Point defects in crystals that contain oxygen: maximum shift of a host atom, defect formation energy and gap between filled and empty levels

Calculations with PBEsol, performed in the unnamed plane-wave code, provide the maximum shift of a host atom, defect formation energy and gap between filled and empty levels of the 9 point defects in crystals that contain oxygen tabulated below.

| crystal | crystal structure | defect | max. shift of a host atom (Å) | defect formation energy (eV) | gap between filled and empty levels (eV) |
|---|---|---|---|---|---|
| La2LuYO6 | Pm | La interstitial, cell of 31 atoms | 0.735 | 5.917 | 0.000 |
| GeO2 | P3_221 | O interstitial, cell of 28 atoms | 0.935 | 1.768 | 2.410 |
| ZrHf3O8 | P-4m2 | Zr-on-Hf antisite (site 2 of 2), cell of 48 atoms | 0.010 | 0.070 | 4.300 |
| AlInCu2O4 | C2/m | O vacancy (next to 2 Al, 1 Cu and 1 In), −0.5% biaxial strain in the (001) plane, cell of 31 atoms | 0.829 | 4.003 | 1.517 |
| Al2H2SO3 | – | O vacancy (site 3 of 3), sheet, cell of 31 atoms | 1.007 | 4.383 | 2.005 |
| AlPO4 | I-4 | Al-on-P antisite, −1.5% biaxial strain in the (001) plane, cell of 48 atoms | 0.293 | 4.956 | 0.606 |
| Ba3SrMo4O16 | P1 | O vacancy (site 16 of 16), cell of 23 atoms | 0.199 | 5.208 | 1.248 |
| YNbGe2O8 | I-4 | Ge vacancy (site 1 of 2), cell of 23 atoms | 0.167 | 10.021 | 0.442 |
| CoAgO2 | P6_3/mmc | O vacancy, cell of 31 atoms | 0.629 | 3.015 | 0.394 |

Of all crystals listed, the Zr-on-Hf antisite in ZrHf3O8 shows the largest gap between filled and empty levels (4.300 eV). At the other end of the range stands the La interstitial in La2LuYO6, with 0.000 eV. The defect formation energy and the gap between filled and empty levels show a broad tendency to run in opposite directions. Crystals with a higher defect formation energy mostly have a smaller gap between filled and empty levels. Against this tendency, the O vacancy in Ba3SrMo4O16 has a higher defect formation energy than the O vacancy in CoAgO2 (5.208 eV and 3.015 eV) but a larger gap between filled and empty levels (1.248 eV and 0.394 eV).

The defect energies are given for neutral defects, with atoms exchanged with the pure elements.